# Calculated effective electron mass and band gap for crystals that contain lead

For 16 crystals that contain lead, effective electron mass and band gap were calculated with r2SCAN in VASP. The table sums up what came out.

```
crystal,structure,electron mass (mₑ),band gap (eV)
KPb2BiO6,I-42m,2.78,1.16
ScAlSnPbO6,R3,1.13,2.81
CaZrTiPbO6,I-4,1.04,2.94
ZrSnPb2S6,Cm,0.93,1.49
KPb2PCl2,P-6m2,0.57,0.49
Cs3Cd2PbF9,P-3m1,0.55,3.85
Pb2OF2,P4_2/nmc,0.50,3.20
Ba4SnPbO8,Cmmm,0.48,2.32
Pb2SbCl,P3m1,0.36,0.61
TaInPb2O6,I4/m,0.32,2.78
Si2SnPbO8,Pm,0.32,1.36
ZrSnPb2O6,Fm-3m,0.30,3.03
RbPbCl3,cubic perovskite,0.28,2.45
SiSn2PbO8,P2,0.21,1.46
CsPbI3,P4/mbm,0.20,1.83
CdPb3Te2Se2,P2_1/m,0.17,0.78
```

The effective electron mass is largest for KPb2BiO6, at 2.78 mₑ, and smallest for CdPb3Te2Se2, at 0.17 mₑ. There is no obvious pattern connecting band gap with effective electron mass in the table. One caveat: not all of these crystals are known to be makeable, and calculations of this kind do not settle that. Some are paper-only.